For 10 crystals of space group C2/c that contain carbon, the table gives the volume per atom and band gap as calculated with PBEsol in Quantum ESPRESSO 7.5.

```
crystal	volume per atom (Å³)	band gap (eV)
CO2	7.7	6.914
Li2CO3	9.7	5.062
SrC2S2N2	18.5	3.668
MgC2	11.9	2.806
SrTe2C2N2	22.9	2.121
SrC2	18.6	1.998
BaC2	22.7	1.978
CaC2	15.5	1.710
Mn5C2	8.7	0.000
Ti3CN2	9.5	0.000
```

Here the band gap gives no clear guide to the volume per atom. On average, the volume per atom is 20.0 Å³ for the 3 crystals that contain strontium and 12.2 Å³ for the others. Of all entries, SrTe2C2N2 shows the largest volume per atom (22.9 Å³), while CO2 shows the smallest volume per atom (7.7 Å³).